## Calculated gap between filled and empty levels and outward shift of the neighbours of point defects in crystals that contain tin

The following table contains calculated values of gap between filled and empty levels and outward shift of the neighbours for 11 point defects in crystals that contain tin. The calculations were carried out in the unnamed code with r2SCAN+D3(BJ).

| crystal | crystal structure | defect | gap between filled and empty levels (eV) | mean outward shift of neighbours (Å) |
|---|---|---|---|---|
| TiSnS4 | P-3m1 | Ti vacancy, cell of 23 atoms | 1.26 | 0.07 |
| SnSeS | P-3m1 | Se-on-S antisite, cell of 24 atoms | 1.20 | 0.02 |
| Hf2SnSe3S3 | P3m1 | S vacancy (site 2 of 3), cell of 62 atoms | 0.60 | 0.08 |
| Ti2Sn3Se4S6 | P3m1 | Se-on-S antisite (site 4 of 6), cell of 45 atoms | 0.32 | 0.04 |
| CdSnAs2 | P-4m2 | Cd vacancy, cell of 31 atoms | 0.00 | -0.36 |
| SiGe3Sn2N8 | R3m | Sn vacancy (4-fold site), cell of 27 atoms | 0.00 | 0.05 |
| ZnCdSn2As4 | I-4 | Sn-on-As antisite, cell of 40 atoms | 0.00 | 0.13 |
| Sc2Au2GeSn | P-4m2 | Sc vacancy (site 1 of 2), cell of 23 atoms | 0.00 | -0.01 |
| TiSnSeS3 | P3m1 | Ti-on-Sn antisite (next to 6 S), cell of 36 atoms | 0.00 | -0.09 |
| PtSnSe2S2 | P3m1 | Sn-on-Se antisite (next to 3 Pt), cell of 24 atoms | 0.00 | -0.02 |
| Sn2O3 | C2/m | Sn vacancy (3-fold site), cell of 29 atoms | 0.00 | 0.13 |

In this table, outward shift of the neighbours and gap between filled and empty levels are not related in any clear way.